Below you'll find the net spin moments per atom of 7 crystals that contain tantalum. Everything was calculated in VASP 6.6.1 at the revTPSS level. The geometries come from an earlier relaxation with PBE. The mean atomic mass is fixed by the formula alone and isn't an output of the calculations.

```
crystal    structure  net moment per atom (μB)  mean atomic mass (u)
Ta2CoW       Heusler                      0.27                   151
Ta4Co2WMo     P4/mmm                      0.26                   140
Ta2CoMo      Heusler                      0.25                   129
TiTa2VO8        Imm2                      0.25                    49
TiTaV2O8          Pm                      0.25                    38
Ba2TaRuO6     P4/mmm                      0.11                    65
HfTi2TaO8       Pmmm                      0.06                    49
```

- Of all the crystals listed, Ta2CoW comes out with the largest net spin moment per atom, 0.27 μB, while HfTi2TaO8 has the smallest, 0.06 μB.
- There's a general trend here: the higher the mean atomic mass, the larger the net spin moment per atom, more or less.
- One exception is Ba2TaRuO6 against TiTaV2O8: Ba2TaRuO6 has the higher mean atomic mass (65 u versus 38 u), but its net spin moment per atom is smaller, 0.11 μB versus 0.25 μB.
- Of the crystals listed, 4 contain oxygen. Their net spin moment per atom averages 0.17 μB, against 0.26 μB for the remaining ones.